# Crystals that contain titanium: calculated volume per atom and density

For 14 crystals that contain titanium, the volume per atom and density given below were obtained from PET-OMat-S calculations performed with UPET. Only the mean atomic mass is taken directly from the formula rather than from the calculations.

| crystal | mean atomic mass (u) | volume per atom (Å³) | density (g/cm³) |
|---|---|---|---|
| TiSi3O8 (Immm) | 22 | 8.71 | 4.131 |
| ZrTi2VO8 (Cmm2) | 30 | 11.20 | 4.520 |
| TiAl3 (Pmmm) | 32 | 16.28 | 3.284 |
| CaTiMn4Si4 (C2/m) | 42 | 14.75 | 4.730 |
| Ti2GePbO6 (I4mm) | 47 | 14.05 | 5.575 |
| TiBrCl (Fddd) | 54 | 22.83 | 3.958 |
| Ba4ZrHfTi2O12 (Amm2) | 55 | 14.27 | 6.439 |
| ZrTiSiGe (Pm) | 60 | 16.99 | 5.859 |
| Ti3WSi3Ge (Pm) | 61 | 15.20 | 6.613 |
| Ti4PdPt3Si8 (Pm) | 69 | 15.81 | 7.271 |
| TiInNi2 (Heusler) | 70 | 14.31 | 8.122 |
| TiPbS3 (cubic perovskite) | 70 | 21.75 | 5.364 |
| HfTi (Pmm2) | 113 | 19.81 | 9.489 |
| HfTi (C2/m) | 113 | 19.99 | 9.402 |

For most of the crystals, a higher mean atomic mass goes together with a higher density. Not all crystals follow this pattern. The mean atomic mass is higher for TiPbS3 (70 u) than for Ba4ZrHfTi2O12 (55 u), whereas the density of TiPbS3 (5.364 g/cm³) is lower than that of Ba4ZrHfTi2O12 (6.439 g/cm³). Although the atoms of TiPbS3 are heavier, it is the less dense of the two because they take up more room, with a volume per atom of 21.75 Å³ against 14.27 Å³ for Ba4ZrHfTi2O12. Since density is the mean atomic mass divided by the volume per atom, this accounts for the difference entirely. The density is highest for HfTi (Pmm2) (9.489 g/cm³) and lowest for TiAl3 (3.284 g/cm³). For the 3 crystals that contain hafnium, the mean density amounts to 8.443 g/cm³. The remaining crystals average 5.402 g/cm³.